**Formation energy, volume per atom and density of crystals of space group Pa-3**

9 crystals of space group Pa-3. Columns: formation energy, volume per atom and density. Values calculated with LDA, run in Quantum ESPRESSO 7.5. Mean atomic mass: taken from the formula, not computed.

| crystal | formation energy (eV/atom) | mean atomic mass (u) | volume per atom (Å³) | density (g/cm³) |
|---|---|---|---|---|
| MnS2 | -0.74 | 39.7 | 13.08 | 5.04 |
| PdS2 | -0.42 | 56.8 | 16.34 | 5.78 |
| CdS2 | -0.46 | 58.8 | 20.06 | 4.87 |
| WS2 | -0.38 | 82.7 | 16.38 | 8.38 |
| MnSe2 | -0.37 | 71.0 | 15.79 | 7.46 |
| PdSe2 | -0.30 | 88.1 | 18.90 | 7.74 |
| AlSb | -0.06 | 74.4 | 25.82 | 4.78 |
| NiAs2 | -0.29 | 69.5 | 15.23 | 7.58 |
| CdTe2 | -0.15 | 122.5 | 29.16 | 6.98 |

CdTe2 has the largest volume per atom in the table, 29.16 Å³. MnS2 has the smallest, 13.08 Å³. In most rows a larger volume per atom goes with a higher mean atomic mass.

PdS2 vs NiAs2: the volume per atom of PdS2 is larger (16.34 Å³ vs 15.23 Å³), its mean atomic mass lower (56.8 u vs 69.5 u). Contrary to the trend. Averaged over the 4 crystals that contain sulfur, the volume per atom is 16.46 Å³. Over the rest it is 20.98 Å³.